We report calculated mean nearest-neighbour distance and minimum direct gap for 11 crystals of three elements. Calculations used PBEsol in VASP.

\begin{tabular}{lrr}
\hline
crystal & mean nearest-neighbour distance (Å) & minimum direct gap (eV) \\
\hline
In5SbP4 (I-4) & 2.57 & 0.320 \\
Cd5HgTe6 (Cm) & 2.81 & 0.369 \\
VAuO3 (R-3) & 1.88 & 0.437 \\
ScInN2 (Cmmm) & 2.25 & 1.195 \\
Si2SnN4 (Imma) & 1.87 & 1.684 \\
Ba3SO2 (I4/mmm) & 2.72 & 1.739 \\
ZnAl2Se4 (I-42m) & 2.42 & 2.009 \\
LaAuO2 (P6\_3/mmc) & 2.10 & 2.521 \\
Li6MgI8 (Fm-3m) & 2.93 & 3.410 \\
MgTiO3 (R3c) & 1.89 & 3.601 \\
Cs2BrCl (R-3m) & 3.50 & 4.500 \\
\hline
\end{tabular}

No clear relation between mean nearest-neighbour distance and minimum direct gap is apparent in this set. For Si2SnN4 and MgTiO3, mean nearest-neighbour distance agrees closely (1.87 Å against 1.89 Å), but minimum direct gap does not (1.684 eV against 3.601 eV).